The table lists the band gap, formation energy and volume per atom of 10 crystals that contain gallium, calculated with r2SCAN+D3(BJ)-ATM in the unnamed plane-wave code.

| crystal | band gap (eV) | formation energy (eV/atom) | volume per atom (Å³) |
|---|---|---|---|
| Li3Al2GaO6 (C2/m) | 6.2 | -2.7396 | 8.2 |
| NaMgGaO3 (C2/c) | 3.0 | -2.1218 | 11.4 |
| Ga2O3 (C2/m) | 3.1 | -2.1165 | 10.4 |
| Ga2O3 (R-3c) | 3.6 | -2.1047 | 9.6 |
| GaIn3O6 (R32) | 2.0 | -1.8778 | 11.9 |
| Sc2AlGaN4 (Cm) | 1.4 | -1.4705 | 10.1 |
| GaInS2 (R3m) | 1.5 | -0.7571 | 24.0 |
| Ga3InTeSe3 (P3m1) | 0.8 | -0.5821 | 27.4 |
| Ga4In4Bi3SbAs4 (R3m) | 0.0 | -0.2053 | 29.4 |
| GaInSb2 (Pmn2_1) | 0.2 | -0.2015 | 31.5 |

The formation energy mostly decreases as the band gap increases. The trend does not hold for Ga2O3 (R-3c) and NaMgGaO3. Although the band gap of Ga2O3 (R-3c) is larger (3.6 eV compared with 3.0 eV), its formation energy is higher, at -2.1047 eV/atom against -2.1218 eV/atom. Of the crystals in the table, Li3Al2GaO6 has the largest band gap (6.2 eV) and Ga4In4Bi3SbAs4 the smallest band gap (0.0 eV).